Listed below are 10 crystals of three elements with their quasiparticle mass enhancement and Sommerfeld coefficient. These are calculated values, obtained with PBEsol+DMFT in w2dynamics. The calculations used crystal structures that had previously been relaxed with rVV10. The DMFT results are for the paramagnetic state at 600 K. The mean atomic mass is simply derived from the formula and is not a calculated result.

| crystal | structure | mass enhancement | mean atomic mass (u) | Sommerfeld coefficient γ (mJ/(K²·mol of atoms)) |
|---|---|---|---|---|
| TiVS4 | P-3m1 | 1.561 | 37.8 | 3.14 |
| CrCo2S4 | P-42m | 1.734 | 42.6 | 4.93 |
| ZrVS4 | P-3m1 | 1.829 | 45.1 | 6.12 |
| Ga2CuS4 | P-3m1 | 1.060 | 47.3 | 0.95 |
| VSnS4 | P-3m1 | 1.883 | 49.6 | 6.53 |
| HfVS4 | P-3m1 | 1.800 | 59.6 | 5.62 |
| VPt2S6 | C2/m | 1.992 | 70.4 | 4.47 |
| NbPt2S6 | C2/m | 1.277 | 75.0 | 1.87 |
| HfVSe4 | P-3m1 | 2.017 | 90.9 | 5.39 |
| Ti3Te5Se | R3 | 1.158 | 95.6 | 1.27 |

Of the crystals in the table, VSnS4 has the largest Sommerfeld coefficient, at 6.53 mJ/(K²·mol of atoms), and Ga2CuS4 has the smallest Sommerfeld coefficient, at 0.95 mJ/(K²·mol of atoms). Crystals with a larger Sommerfeld coefficient tend, on the whole, to have a larger quasiparticle mass enhancement as well. This does not hold for HfVS4 and VPt2S6. The Sommerfeld coefficient of HfVS4 is larger, at 5.62 mJ/(K²·mol of atoms) against 4.47 mJ/(K²·mol of atoms), but its quasiparticle mass enhancement is smaller, at 1.800 against 1.992. Of the crystals in the table, 6 contain vanadium. Their mean Sommerfeld coefficient is 5.21 mJ/(K²·mol of atoms), while that of the others is 2.25 mJ/(K²·mol of atoms). The series TiVS4 3.14 mJ/(K²·mol of atoms), ZrVS4 6.12 mJ/(K²·mol of atoms), HfVS4 5.62 mJ/(K²·mol of atoms) varies a single element down its group, but the Sommerfeld coefficient rises at some steps and falls at others.